### Computed mean nearest-neighbour distance, surface energy and work function across films that contain germanium

Here you will find 14 films that contain germanium together with their mean nearest-neighbour distance, surface energy and work function. Every value comes from an r2SCAN calculation run in the unnamed code.

| crystal | crystal structure | film | mean nearest-neighbour distance (Å) | surface energy (J/m²) | work function (eV) |
|---|---|---|---|---|---|
| Li2AgGe(0001) | R-3m | 14.4 Å | 2.5748 | 0.5 | 2.69 |
| CaSiGe(11-20) | R3m | 7.8 Å | 2.5807 | 1.0 | 3.19 |
| HfTiSi2Ge2(110) | F222 | 8.6 Å | 2.5301 | 1.9 | 4.11 |
| ScZrGa2Ge2(010) | Amm2 | 3.9 Å | 2.6865 | 1.2 | 4.12 |
| Pd2SiGe(010) | Pmc2_1 | 18.5 Å | 2.4462 | 1.6 | 4.30 |
| W2Si3Ge(010) | Amm2 | 9.2 Å | 2.5194 | 2.2 | 4.34 |
| ZrGeTe(100) | P4/nmm | 5.8 Å | 2.8378 | 1.3 | 4.35 |
| VMo4Si2Ge(101) | I4/mcm | 10.8 Å | 2.5264 | 2.2 | 4.35 |
| VGe2(11-20) | P6_222 | 4.0 Å | 2.4736 | 1.2 | 4.56 |
| CoIrSiGe(100) | P2_1 | 14.1 Å | 2.3605 | 1.3 | 4.64 |
| Ni2SiGe(100) | P2_1 | 18.2 Å | 2.3393 | 0.6 | 4.66 |
| Pt2SiGe(100) | Pmma | 9.9 Å | 2.4443 | 0.6 | 4.81 |
| IrRuSiGe(110) | P4mm | 8.2 Å | 2.4997 | 1.3 | 4.96 |
| Si6GeC(11-20) | R3m | 7.4 Å | 2.1623 | 1.4 | 5.06 |

The largest work function in this set belongs to Si6GeC(11-20) (5.06 eV). The smallest belongs to Li2AgGe(0001) (2.69 eV). On the whole, work function and mean nearest-neighbour distance move in opposite directions here: a larger work function usually comes with a smaller mean nearest-neighbour distance. The trend does not hold for ZrGeTe(100) and HfTiSi2Ge2(110). ZrGeTe(100) has a larger work function than HfTiSi2Ge2(110) (4.35 eV and 4.11 eV). Its mean nearest-neighbour distance of 2.8378 Å is still larger than the 2.5301 Å of HfTiSi2Ge2(110).